I ran LDA calculations in GPAW for 18 films that contain aluminium, and the table collects their work function and density of states near the Fermi level. Structure relaxation was done earlier with PBE, and I kept those structures here.

```
crystal          crystal structure                     film  work function (eV)  DOS within 0.2 eV of the Fermi level (states/eV per atom)
AlCu3(100)                    Pmmn                    8.5 Å                4.91                                                      0.383
Ti2AlRu2Si(001)                  –   7 Å, Al at the surface                3.93                                                      0.849
Al4AuPd(11-20)                R-3m                    4.2 Å                4.71                                                      0.630
Ta5Al4Ni6(110)                   –  11 Å, Al at the surface                4.34                                                      0.771
Al3Rh(110)                  P4/mmm                    4.0 Å                4.65                                                      0.608
Al4CuIr(100)                  I422                   12.1 Å                4.43                                                      0.408
SrAlGe(11-20)                P-6m2                    4.3 Å                3.62                                                      0.998
Al2Cu(101)                  I4/mcm                    9.5 Å                4.71                                                      0.403
AlMo3(010)                    Immm                    6.6 Å                5.02                                                      0.928
Al3Cu2Ag(001)                    –  13 Å, Ag at the surface                4.44                                                      0.306
Al3Cu2(10-10)                P-3m1                    3.6 Å                4.53                                                      0.564
AlCu(001)                        –  13 Å, Cu at the surface                4.69                                                      0.262
GaAlSb2(010)                    Cm                    8.4 Å                4.66                                                      0.443
AlGaCo2(110)                P4/mmm                    4.1 Å                4.88                                                      1.503
Al2NiRu(110)                P4/mmm                    8.5 Å                5.06                                                      0.547
Al3Cu2Au(001)                    –  13 Å, Au at the surface                4.97                                                      0.304
AlGaCd(001)                      –   9 Å, Cd at the surface                4.17                                                      0.358
AlPt2Ge3(100)                    –  12 Å, Al at the surface                4.47                                                      0.527
```

I looked for a link between work function and density of states near the Fermi level here and did not find a clear one. With almost equal work functions, 5.02 eV for AlMo3(010) and 4.97 eV for Al3Cu2Au(001), the two still differ clearly in density of states near the Fermi level: 0.928 states/eV per atom against 0.304 states/eV per atom. The largest work function in the table belongs to Al2NiRu(110) (5.06 eV), the smallest to SrAlGe(11-20) (3.62 eV).